### Data set of density of states near the Fermi level and change in volume per atom for point defects in crystals that contain titanium

Each row of the table is one of 9 point defects in crystals that contain titanium, and the columns give the density of states near the Fermi level and change in volume per atom. All values come from calculations with PBEsol, run in VASP.

```
crystal	crystal structure	defect	DOS within 0.4 eV of the Fermi level (states/eV per atom)	change in volume (%)
HfTi2N3	I4/mmm	10% Zr	0.37	1.6
TiNiSi	Pnma	Sn-doped, cell of 24 atoms	0.57	3.2
TiSi2	Cmcm	12.5% Sb	0.44	7.0
TiMo3C2N2	P-3m1	Se-doped, cell of 32 atoms	0.35	3.5
Zr2Ti3N5	R-3m	6.67% P	0.39	3.8
Ti5Sn3	P6_3/mcm	Hf-doped, cell of 32 atoms	0.91	0.6
Ti6P5C	P2/m	10% O	0.57	-3.3
Ti3WC4	R-3m	B-doped, cell of 32 atoms	0.27	0.5
Ti	P6/mmm	11.1% Hf	1.15	3.3
```

Comparing the density of states near the Fermi level with the change in volume per atom across the table, no clear pattern appears. The 3 crystals that contain carbon have a mean change in volume per atom of 0.2 %, and the others one of 3.2 %. The largest change in volume per atom in the table belongs to TiSi2 with 12.5% Sb, at 7.0 %. The smallest belongs to Ti6P5C with 10% O, at -3.3 %.